**Data on crystals of two elements: maximum zone-centre phonon frequency without LO shift, minimum direct gap and volume per atom**

Calculated with r2SCAN in the unnamed code, the maximum zone-centre phonon frequency without LO shift, minimum direct gap and volume per atom of 10 crystals of two elements are set out below.

| crystal | max. phonon at Γ, no LO shift (cm⁻¹) | minimum direct gap (eV) | volume per atom (Å³) |
|---|---|---|---|
| RbI (rock salt) | 74.94 | 4.5 | 50.66 |
| CdTe (R3m) | 155.34 | 1.2 | 35.27 |
| BaSe3 (Cmcm) | 275.37 | 0.4 | 34.31 |
| InCl (Cmcm) | 134.48 | 1.5 | 29.52 |
| KH (rock salt) | 480.13 | 3.9 | 22.65 |
| ThS2 (Pnma) | 333.75 | 1.4 | 22.63 |
| Au3N (ReO3 type) | 440.40 | 1.4 | 19.63 |
| GeF3 (Fm-3m) | 629.19 | 4.9 | 16.32 |
| MgC2 (C2/m) | 1948.17 | 4.0 | 12.11 |
| MgF2 (P4_2/mnm) | 517.56 | 8.1 | 10.85 |

Where the maximum zone-centre phonon frequency without LO shift is higher, the volume per atom is generally smaller. The tendency does not hold for CdTe and InCl. Here the crystal with the higher maximum zone-centre phonon frequency without LO shift, CdTe (155.34 cm⁻¹ against 134.48 cm⁻¹), has the larger volume per atom (35.27 Å³ against 29.52 Å³). At 50.66 Å³, the volume per atom of RbI is the largest in the table. The volume per atom of MgF2, at 10.85 Å³, is the smallest.